### Density, effective hole mass, volume per atom and band gap of crystals of two elements

For 7 crystals of two elements, the density, effective hole mass, volume per atom and band gap below were calculated with rev-vdW-DF2 in VASP 6.6.1.

| crystal | structure | density (g/cm³) | hole mass (mₑ) | volume per atom (Å³) | band gap (eV) |
|---|---|---|---|---|---|
| RuO4 | P-43n | 3.59 | 3.858 | 15.3 | 2.35 |
| BrF3 | Cmc2_1 | 3.62 | 1.827 | 15.7 | 2.00 |
| HSe | P4_12_12 | 3.72 | 1.451 | 17.9 | 2.05 |
| TeCl2 | rutile | 2.90 | 1.251 | 37.9 | 0.74 |
| H2Se | P4_2nm | 2.70 | 0.875 | 16.6 | 3.32 |
| ZrI4 | P2/c | 4.92 | 0.612 | 40.4 | 1.71 |
| Si3H | P-3m1 | 1.96 | 0.309 | 18.1 | 0.87 |

Where the effective hole mass is larger, the volume per atom is mostly smaller. Compare HSe and H2Se: the effective hole mass is 1.451 mₑ against 0.875 mₑ, the volume per atom 17.9 Å³ against 16.6 Å³, so HSe combines a larger effective hole mass with a volume per atom that is larger.